# Calculated elastic constant C12 and elastic constant C11 for elemental crystals

The table below lists the elastic constant C12 and elastic constant C11 of 8 elemental crystals, all calculated with PBEsol in ABINIT 10.8.3.

| crystal | structure | C12 (GPa) | C11 (GPa) |
|---|---|---|---|
| K | fcc | 3 | 4 |
| Al | hcp | 61 | 123 |
| Cu | bcc | 174 | 162 |
| W | bcc | 213 | 548 |
| In | bcc | 45 | 43 |
| Ta | bcc | 166 | 289 |
| Pd | fcc | 183 | 246 |
| Pt | fcc | 254 | 360 |

A quick scan shows that the elastic constant C11 ranges from 4 GPa for K up to 548 GPa for W. One trend stands out: when the elastic constant C12 is higher, the elastic constant C11 is in most cases higher too. Looking closely, Cu and Ta do not fit the pattern. The elastic constant C12 is 174 GPa for Cu and 166 GPa for Ta, while the elastic constant C11 is 162 GPa for Cu and 289 GPa for Ta, so the elastic constant C11 of Cu is lower.